### Crystals that contain iridium: density of states near the Fermi level, density and formation energy

For 9 crystals that contain iridium, the density of states near the Fermi level, density and formation energy given below were obtained from RPBE calculations carried out in GPAW 26.7.0.

| crystal | structure | DOS within 0.2 eV of the Fermi level (states/eV per atom) | density (g/cm³) | formation energy (eV/atom) |
|---|---|---|---|---|
| IrMo | CsCl type | 2.02 | 15.257 | 0.31 |
| CuIr | R-3m | 1.25 | 15.460 | 0.11 |
| IrMo | P-3m1 | 1.00 | 15.521 | 0.10 |
| IrMo | R-3m | 0.84 | 15.753 | -0.12 |
| IrMo | WC type | 0.81 | 15.816 | -0.20 |
| AlCuIr | half-Heusler | 0.47 | 9.913 | 0.04 |
| NiIrSi2 | P4mm | 0.41 | 9.675 | -0.45 |
| LaIrSi3 | I4mm | 0.33 | 7.403 | -0.81 |
| ScIrSi3 | I4mm | 0.31 | 6.362 | -0.59 |

- Formation energy and density of states near the Fermi level are positively correlated in this set: crystals whose formation energy is higher mostly have a higher density of states near the Fermi level.
- Compared with IrMo (R-3m), AlCuIr combines a higher formation energy (0.04 eV/atom versus -0.12 eV/atom) with a lower density of states near the Fermi level (0.47 states/eV per atom versus 0.84 states/eV per atom), contrary to the tendency stated above.
- The mean formation energy is -0.62 eV/atom for the 3 crystals that contain silicon and 0.04 eV/atom for all other crystals in the table.